Crystals of three elements compared by density and band gap

The table below lists the density and band gap of 6 crystals of three elements, all calculated with PBEsol in SIESTA.

```
crystal                density (g/cm³)  band gap (eV)
ScAuPb2 (Heusler)                 11.7           0.00
VWO5 (Amm2)                        6.0           0.00
MnCoP (P-62m)                      7.3           0.00
TiNiSn (half-Heusler)              7.3           0.49
Rb2SnBr6 (Fm-3m)                   4.2           0.88
NaSrP (P-62m)                      3.1           1.27
```

The density and the band gap tend to move in opposite directions: a higher density mostly goes with a smaller band gap. Compare TiNiSn with VWO5. The density is 7.3 g/cm³ for TiNiSn and 6.0 g/cm³ for VWO5, so TiNiSn has the higher density, but its band gap is larger: 0.49 eV against 0.00 eV.